### Calculated density and maximum atomic spin moment for crystals of three elements

Below are density and maximum atomic spin moment of 10 crystals of three elements. None of the values is measured. They were computed in SIESTA with LDA+U.

```json
[
  {"crystal": "MgCo2O3 (P3m1)", "density (g/cm³)": 4.553, "max. spin moment of an atom (μB)": 2.676},
  {"crystal": "MgVF5 (C2/c)", "density (g/cm³)": 3.379, "max. spin moment of an atom (μB)": 1.857},
  {"crystal": "RbMnF3 (cubic perovskite)", "density (g/cm³)": 4.575, "max. spin moment of an atom (μB)": 4.600},
  {"crystal": "Rb3CrH6 (I4/mmm)", "density (g/cm³)": 3.308, "max. spin moment of an atom (μB)": 2.800},
  {"crystal": "V2Mn2O7 (C2/m)", "density (g/cm³)": 4.007, "max. spin moment of an atom (μB)": 4.448},
  {"crystal": "VZnF5 (C2/c)", "density (g/cm³)": 4.167, "max. spin moment of an atom (μB)": 1.858},
  {"crystal": "Na2FeO3 (Cmc2_1)", "density (g/cm³)": 3.112, "max. spin moment of an atom (μB)": 3.199},
  {"crystal": "MnSnO4 (Cmmm)", "density (g/cm³)": 6.209, "max. spin moment of an atom (μB)": 2.949},
  {"crystal": "MnPbO4 (Cmmm)", "density (g/cm³)": 7.834, "max. spin moment of an atom (μB)": 3.009},
  {"crystal": "Ca3MnO4 (C2/m)", "density (g/cm³)": 4.000, "max. spin moment of an atom (μB)": 4.653}
]
```

There is no clear pattern between the density and the maximum atomic spin moment in this data. Of the crystals listed, 5 contain manganese. On average, their maximum atomic spin moment is 3.932 μB. For the others it is 2.478 μB.